**Table of volume per atom, elastic constant C11 and elastic constant C12 for crystals of three elements**

This table gives volume per atom, elastic constant C11 and elastic constant C12 for 8 crystals of three elements, all values calculated with SevenNet-l3i5 in SevenNet 0.13.0.

| crystal | volume per atom (Å³) | C11 (GPa) | C12 (GPa) |
|---|---|---|---|
| IrOsGe (P4/nmm) | 15.38 | 290.1 | 275.0 |
| FeNi2Pt (R-3m) | 12.50 | 302.3 | 156.2 |
| PdPtGe (P-62m) | 15.78 | 198.9 | 151.4 |
| Cu6AuSn (P4/mmm) | 13.90 | 165.4 | 113.4 |
| LiAg2Bi (Heusler) | 20.85 | 44.7 | 55.9 |
| AlGa2P3 (P3m1) | 20.79 | 139.1 | 51.1 |
| Sr2NF (Fd-3m) | 19.34 | 88.8 | 34.5 |
| Ca3MgO (Pm-3m) | 25.45 | 48.8 | 22.0 |

Of the crystals listed, Ca3MgO has the largest volume per atom (25.45 Å³) and FeNi2Pt the smallest volume per atom (12.50 Å³). In most cases the volume per atom is smaller where the elastic constant C11 is higher. The tendency does not hold for IrOsGe and Cu6AuSn: the elastic constant C11 of IrOsGe is higher (290.1 GPa against 165.4 GPa), while its volume per atom is larger (15.38 Å³ against 13.90 Å³).